## Calculated formation energy, mean nearest-neighbour distance and density of states near the Fermi level for crystals that contain tin

The formation energy, mean nearest-neighbour distance and density of states near the Fermi level in the following table were computed in VASP with r2SCAN+rVV10, for 16 crystals that contain tin. Unlike the other columns, the mean atomic mass was not calculated but taken from the formula.

| crystal | structure | formation energy (eV/atom) | mean atomic mass (u) | mean nearest-neighbour distance (Å) | DOS within 0.2 eV of the Fermi level (states/eV per atom) |
|---|---|---|---|---|---|
| Mo3Sn | Pm-3n | 0.0286 | 101.6 | 2.6193 | 0.6 |
| MgSnTeSe | P-6m2 | -0.4632 | 87.4 | 2.7243 | 0.5 |
| Ni2CuSn | Heusler | -0.1330 | 74.9 | 2.5560 | 0.5 |
| SnBiBr | P3m1 | -0.2192 | 135.9 | 3.1010 | 0.4 |
| SnPbTe3 | R3m | -0.2510 | 141.7 | 3.0111 | 0.4 |
| MoSnSeS3 | Pm | -0.4284 | 65.0 | 2.4676 | 0.3 |
| InAuSn | half-Heusler | -0.1988 | 143.5 | 2.8584 | 0.3 |
| VSnS4 | C2/m | -0.7502 | 49.6 | 2.4352 | 0.3 |
| VSn2Se5S | Cm | -0.5383 | 79.5 | 2.4992 | 0.3 |
| CuAu2Sn | Heusler | 0.0350 | 144.0 | 2.8339 | 0.3 |
| HfSnPbC | R3m | 0.1655 | 129.1 | 2.3427 | 0.2 |
| LiIr2Sn | Heusler | -0.3419 | 127.5 | 2.6638 | 0.2 |
| SnBiSbTe4 | R3m | -0.0723 | 137.1 | 3.0604 | 0.2 |
| SnPbSe3 | R3m | -0.4602 | 112.6 | 2.7687 | 0.2 |
| CdSnTeSe | Pm | -0.4206 | 109.4 | 2.8801 | 0.2 |
| HfSnTe2Se2 | P3m1 | -0.7511 | 118.4 | 2.7733 | 0.1 |

Of all the crystals here, SnBiBr has the largest mean nearest-neighbour distance (3.1010 Å), while HfSnPbC has the smallest (2.3427 Å). As a rule, a larger mean nearest-neighbour distance goes with a higher mean atomic mass in this table, with some exceptions. This does not hold for MgSnTeSe and HfSnPbC. Although MgSnTeSe has a larger mean nearest-neighbour distance, 2.7243 Å against 2.3427 Å, its mean atomic mass of 87.4 u is lower than the 129.1 u of HfSnPbC.